## Point defects in crystals that contain niobium: defect formation energy, outward shift of the neighbours and density of states near the Fermi level

The table below lists the defect formation energy, outward shift of the neighbours and density of states near the Fermi level of 17 point defects in crystals that contain niobium, calculated with r2SCAN in the unnamed code.

```
crystal        crystal structure                                                                                         defect  defect formation energy (eV)  mean outward shift of neighbours (Å)  DOS within 0.4 eV of the Fermi level (states/eV per atom)
TaNbCN                      Pmm2                                             Ta vacancy (next to 4 C and 2 N), cell of 31 atoms                         4.359                                   0.2                                                       0.45
Nb2AsP                      Imm2     Nb vacancy (next to 4 As and 2 P), +2% biaxial strain in the (001) plane, cell of 35 atoms                         4.059                                   0.0                                                       0.40
Zr3HfNb2N6                 P-6m2                                                      N vacancy (site 1 of 3), cell of 47 atoms                         3.636                                   0.0                                                       0.34
TaNbN2                      Amm2                           N vacancy, +3% biaxial strain in the (11-20) plane, cell of 31 atoms                         3.227                                   0.0                                                       0.22
TiTaNb2N4                   P3m1  N vacancy (next to 3 Ta and 3 Ti), +1.5% biaxial strain in the (0001) plane, cell of 31 atoms                         3.200                                   0.0                                                       0.34
NbWTe4                         –                                                            Nb vacancy, sheet, cell of 35 atoms                         3.166                                  -0.3                                                       0.38
Nb4WMo5                   P4/mmm                                                     Mo vacancy (site 1 of 3), cell of 39 atoms                         3.073                                   0.0                                                       0.65
TiNbAl6                     C2/m                                     Al vacancy (next to 8 Al, 1 Nb and 3 Ti), cell of 23 atoms                         2.910                                   0.0                                                       0.45
NbSi2                     P6_422                                                                   Nb vacancy, cell of 26 atoms                         2.620                                  -0.1                                                       0.31
Zr2Nb3SiCN3                   Cm                                                     Nb vacancy (6-fold site), cell of 29 atoms                         1.731                                   0.2                                                       0.36
TaNbC2                     P-6m2                                            C vacancy (next to 2 Nb and 3 Ta), cell of 47 atoms                         1.557                                   0.0                                                       0.36
Nb2C                   CdI2 type                            C vacancy, −1% biaxial strain in the (0001) plane, cell of 26 atoms                         1.293                                   0.0                                                       0.55
Ba2CaNb4PbO12             I4/mmm                                                                   Nb vacancy, cell of 39 atoms                         0.934                                   0.1                                                       0.15
TaNb2C3                     P2/m                                                      C vacancy (site 2 of 4), cell of 23 atoms                         0.426                                   0.1                                                       0.34
Nb15In                     Pm-3m                                              In-on-Nb antisite (site 3 of 4), cell of 32 atoms                         0.406                                   0.1                                                       1.03
NbAl10Mo                     R-3                                                            Mo-on-Nb antisite, cell of 48 atoms                         0.038                                   0.0                                                       0.20
ZrNbN2                     P-6m2                                                            Zr-on-Nb antisite, cell of 36 atoms                        -1.207                                   0.0                                                       0.37
```

The defect formation energy ranges from -1.207 eV for the Zr-on-Nb antisite in ZrNbN2 up to 4.359 eV for the Ta vacancy in TaNbCN. Knowing the defect formation energy of a crystal here tells you little about its outward shift of the neighbours. A similar defect formation energy does not mean a similar outward shift of the neighbours. The N vacancy in TiTaNb2N4 and the Nb vacancy in NbWTe4 have a defect formation energy of 3.200 eV and 3.166 eV, but an outward shift of the neighbours of 0.0 Å and -0.3 Å.

We treat the defects as neutral and take the pure elements as the source and sink of atoms for their energies.